**Change in volume per atom and distance to the site's neighbours for a set of point defects in crystals that contain carbon**

For 11 point defects in crystals that contain carbon, the change in volume per atom and distance to the site's neighbours were calculated with GFN1-xTB, using tblite, and are given in the following table.

| crystal | crystal structure | defect | change in volume (%) | mean distance to neighbours (Å) |
|---|---|---|---|---|
| Ti5C2N3 | C2/m | P-doped, cell of 30 atoms | 3.8 | 2.34 |
| Ti8C5 | R-3m | Si-doped, cell of 26 atoms | 3.7 | 2.44 |
| TiSi4C5 | R3m | Al-doped, cell of 40 atoms | 0.7 | 2.08 |
| Si3Ge5C4 | Pm | 10% Ga | 0.0 | 2.17 |
| Ti2CN | Pmmn | 25% Pb | 22.8 | 2.66 |
| TiC | rock salt | Ge-doped, cell of 54 atoms | 2.6 | 2.43 |
| Si5SnC6 | Cm | Sb-doped, cell of 24 atoms | 1.6 | 2.12 |
| SiC7 | P-43m | B-doped, cell of 32 atoms | 1.0 | 1.73 |
| Ge3C | Cm | 3.7% Al | −0.1 | 2.07 |
| Si4Ge3C | P-43m | Pb-doped, cell of 32 atoms | 1.9 | 2.67 |
| Ti6CN5 | P2/m | 16.7% V | −6.1 | 2.14 |

Crystals with a larger distance to the site's neighbours tend to have a larger change in volume per atom as well. Of Ti6CN5 with 16.7% V and B-doped SiC7, it is Ti6CN5 with 16.7% V that has the larger distance to the site's neighbours (2.14 Å, against 1.73 Å for B-doped SiC7). Its change in volume per atom, however, is smaller: −6.1 % against 1.0 %. The tendency is also violated by Pb-doped Si4Ge3C relative to P-doped Ti5C2N3. With 2.67 Å, the distance to the site's neighbours of Pb-doped Si4Ge3C is larger than the 2.34 Å of P-doped Ti5C2N3, whereas the change in volume per atom of Pb-doped Si4Ge3C is smaller, at 1.9 % against 3.8 %. For Ti2CN with 25% Pb and Pb-doped Si4Ge3C, nearly equal values of distance to the site's neighbours (2.66 Å, 2.67 Å) are accompanied by clearly different values of change in volume per atom (22.8 %, 1.9 %). The largest distance to the site's neighbours in the table belongs to Pb-doped Si4Ge3C, with 2.67 Å, and the smallest to B-doped SiC7, with 1.73 Å.